**Calculated Young's modulus, Poisson's ratio and lattice parameter c: crystals of space group R3**

6 crystals of space group R3, Young's modulus, Poisson's ratio and lattice parameter c. All values calculated with PBE+D3(BJ) in the unnamed code.

| crystal | Young's modulus (GPa) | Poisson's ratio | c (Å) |
|---|---|---|---|
| ZnCdSn2O6 | 116 | 0.3608 | 14.4857 |
| SnSb2O6 | 46 | 0.3364 | 14.7371 |
| Sc2Br3F3 | 21 | 0.3363 | 16.7430 |
| Sc2Br3Cl3 | 21 | 0.2593 | 18.2638 |
| Mg2SiSnO6 | 240 | 0.2566 | 13.6415 |
| Sc2I3Br3 | 22 | 0.2312 | 19.5080 |

Of the crystals listed, 3 contain oxygen. Their mean Young's modulus is 134 GPa, against 21 GPa for the others. As a tendency, Young's modulus is lower in crystals whose lattice parameter c is larger. The tendency does not hold for Sc2I3Br3 and Sc2Br3F3. Although the lattice parameter c of Sc2I3Br3 (19.5080 Å) is larger than that of Sc2Br3F3 (16.7430 Å), its Young's modulus (22 GPa) is higher than that of Sc2Br3F3 (21 GPa).